Mean nearest-neighbour distance, band gap and surface energy for a set of films with (001) faces that contain tin

The table below lists the mean nearest-neighbour distance, band gap and surface energy of 8 films with (001) faces that contain tin, calculated with PBE in the unnamed plane-wave code.

```json
[
  {"crystal": "SnF2(001)", "crystal structure": "P4_12_12", "film": "10.7 Å", "mean nearest-neighbour distance (Å)": 2.103, "band gap (eV)": 3.31, "surface energy (J/m²)": 0.131},
  {"crystal": "ZnSnO3(001)", "crystal structure": "C2/m", "film": "15.3 Å", "mean nearest-neighbour distance (Å)": 1.987, "band gap (eV)": 1.66, "surface energy (J/m²)": 0.768},
  {"crystal": "GeSnO4(001)", "crystal structure": "P2_1/c", "film": "5.1 Å", "mean nearest-neighbour distance (Å)": 1.858, "band gap (eV)": 1.16, "surface energy (J/m²)": 1.131},
  {"crystal": "SnO2(001)", "crystal structure": "rutile", "film": "9.7 Å", "mean nearest-neighbour distance (Å)": 2.025, "band gap (eV)": 0.51, "surface energy (J/m²)": 1.726},
  {"crystal": "CuAgSn(001)", "crystal structure": "I4/mmm", "film": "6.4 Å", "mean nearest-neighbour distance (Å)": 2.725, "band gap (eV)": 0.00, "surface energy (J/m²)": 0.382},
  {"crystal": "Cd2Ni3Sn2(001)", "crystal structure": "C2/m", "film": "9.8 Å", "mean nearest-neighbour distance (Å)": 2.565, "band gap (eV)": 0.00, "surface energy (J/m²)": 0.794},
  {"crystal": "Ni3Sn2(001)", "crystal structure": "Pnma", "film": "12.3 Å", "mean nearest-neighbour distance (Å)": 2.541, "band gap (eV)": 0.00, "surface energy (J/m²)": 1.113},
  {"crystal": "InAuSn(001)", "crystal structure": "C2/m", "film": "17.4 Å", "mean nearest-neighbour distance (Å)": 2.869, "band gap (eV)": 0.00, "surface energy (J/m²)": 0.295}
]
```

Crystals with a larger band gap tend to have a smaller mean nearest-neighbour distance. The tendency does not hold for SnF2(001) and GeSnO4(001). Although the band gap of SnF2(001) is larger (3.31 eV, compared with 1.16 eV), its mean nearest-neighbour distance of 2.103 Å is larger than the 1.858 Å of GeSnO4(001).